Here we give the minimum direct gaps for 6 crystals that contain gold. These are calculated values, obtained with TASK in VASP. The atomic positions and cell shapes had already been relaxed with r2SCAN, not with the method used for these calculations. Unlike the other columns, the mean atomic mass comes from the formula alone, not from the calculations.

| crystal | structure | minimum direct gap (eV) | mean atomic mass (u) |
|---|---|---|---|
| Mg2AlAuTe4 | I-42m | 2.35 | 97.9 |
| AlAuS2 | I-42d | 2.03 | 72.0 |
| ScAuSi | half-Heusler | 1.89 | 90.0 |
| ScAuSn | half-Heusler | 1.59 | 120.2 |
| ScAuGe | half-Heusler | 1.18 | 104.9 |
| Au2HgSnTe2S2 | Fmm2 | 0.19 | 129.1 |

On the whole, the larger the minimum direct gap, the lower the mean atomic mass. Mg2AlAuTe4 goes against the trend when set beside AlAuS2. Its minimum direct gap is larger, 2.35 eV against 2.03 eV, while its mean atomic mass is higher, 97.9 u against 72.0 u. The series ScAuSi 1.89 eV, ScAuGe 1.18 eV, ScAuSn 1.59 eV shows no steady trend in minimum direct gap down the group. Mg2AlAuTe4 has the largest minimum direct gap in the set, at 2.35 eV, while the smallest minimum direct gap belongs to Au2HgSnTe2S2, at 0.19 eV.